# Crystals of space group P6/mmm: density of states near the Fermi level, volume per atom and density

Calculations with LDA in GPAW supply the density of states near the Fermi level, volume per atom and density of 19 crystals of space group P6/mmm, and these values make up the table below. Unlike the other columns, the mean atomic mass is not calculated but obtained from the formula of each crystal. As a rule, LDA gives slightly too small volumes and therefore slightly too high densities.

```
crystal   mean atomic mass (u)  DOS within 0.2 eV of the Fermi level (states/eV per atom)  volume per atom (Å³)  density (g/cm³)
TaAl2                    78.30                                                      0.611                  15.6              8.4
InCu2                    80.64                                                      0.208                  14.0              9.5
YGa2                     76.12                                                      0.436                  19.6              6.4
ScB2                     22.19                                                      0.305                   9.6              3.9
Zn                       65.38                                                      0.308                  13.8              7.9
Mo                       95.95                                                      1.276                  15.3             10.4
SrGa2                    75.69                                                      0.461                  24.3              5.2
NaAg2                    79.58                                                      0.259                  18.0              7.3
LaRu3Si2                 83.05                                                      0.912                  16.0              8.6
YC2                      37.64                                                      0.376                   9.4              6.7
ZrNbB4                   37.90                                                      0.224                   9.3              6.7
Ta4Al3                  114.96                                                      0.821                  16.0             11.9
ScGa2                    61.47                                                      0.374                  16.6              6.1
Al3Mo4                   66.39                                                      0.538                  14.4              7.7
CaPd5                    95.36                                                      0.823                  17.0              9.3
BaSi2                    64.50                                                      0.556                  23.8              4.5
Nb4Al3                   64.65                                                      0.931                  16.1              6.7
NaIn2                    84.21                                                      0.399                  24.0              5.8
Hf                      178.49                                                      0.802                  20.7             14.3
```

On the whole, crystals with a higher mean atomic mass also have a higher density. One exception is NaIn2. Its mean atomic mass of 84.21 u exceeds the 65.38 u of Zn, while its density, at 5.8 g/cm³, is lower than that of Zn, at 7.9 g/cm³. The lower density of NaIn2 compared with Zn, despite its heavier atoms, is explained entirely by the space the atoms occupy. For NaIn2 the volume per atom is 24.0 Å³, and for Zn it is 13.8 Å³. The highest density in the table belongs to Hf (14.3 g/cm³), the lowest to ScB2 (3.9 g/cm³).